### Calculated Debye temperature, elastic constant C33, shear modulus and formation energy for crystals that contain cadmium

Each row of the table is one of 10 crystals that contain cadmium. The columns hold Debye temperature, elastic constant C33, shear modulus and formation energy, and these were computed in SevenNet with SevenNet-0.

| crystal | structure | elastic Debye temperature (K) | C33 (GPa) | shear modulus (GPa) | formation energy (eV/atom) |
|---|---|---|---|---|---|
| Cd3PbTe4 | R3m | 115.2 | 50 | 7.6 | -0.4446 |
| Li6Ga5Cd | P3m1 | 137.0 | 59 | 4.5 | -0.3110 |
| Cd2TeS | P3m1 | 151.0 | 62 | 10.2 | -0.5257 |
| Cd6TeSe5 | P3m1 | 156.4 | 66 | 11.4 | -0.5996 |
| Mg2Cd2TeSe3 | P3m1 | 186.2 | 66 | 13.1 | -0.8582 |
| YCdPd | P-62m | 153.2 | 73 | 12.5 | -0.7071 |
| Zn2Cd2TeSe3 | P3m1 | 180.2 | 78 | 14.2 | -0.6061 |
| CdSnO3 | R-3 | 337.8 | 162 | 39.4 | -1.4733 |
| MgCdPt4 | P-6 | 185.0 | 234 | 30.0 | -0.4055 |
| Mg2ZnCdO4 | R-3m | 487.9 | 263 | 58.3 | -1.9282 |

On the whole, a higher formation energy goes with a lower Debye temperature in this table. A few crystals may not follow this. MgCdPt4 and YCdPd go against this tendency. MgCdPt4 has the higher formation energy of the two (-0.4055 eV/atom and -0.7071 eV/atom), but its Debye temperature of 185.0 K is higher than that of YCdPd, which is 153.2 K. Of all the crystals here, Li6Ga5Cd has the highest formation energy, with -0.3110 eV/atom. The lowest formation energy is found for Mg2ZnCdO4, with -1.9282 eV/atom.